Calculated minimum direct gap and bulk modulus of crystals that contain fluorine

In the following table, 11 crystals that contain fluorine are compared by their minimum direct gap and bulk modulus, as calculated with PBEsol in GPAW.

```
crystal    structure  minimum direct gap (eV)  bulk modulus (GPa)
Cs2NaInF6      Fm-3m                      5.6                38.9
ZnF2          rutile                      3.4               112.6
KF         rock salt                      6.2                33.9
MgF2          rutile                      6.9                99.7
CsGaF4         I-4m2                      5.3                17.2
CsRbTiF6        P3m1                      5.1                23.6
Rb2KScF6       Fm-3m                      6.5                37.6
K2MgH2F2      I4/mmm                      4.7                33.9
AlF3       ReO3 type                      8.3               130.4
CoF2          rutile                      0.3               120.1
ZnCdF4          Cmmm                      2.9               100.4
```

At 130.4 GPa, AlF3 has the highest bulk modulus in the table, and CsGaF4, at 17.2 GPa, has the lowest. For the crystals listed, the bulk modulus varies without any clear dependence on the minimum direct gap.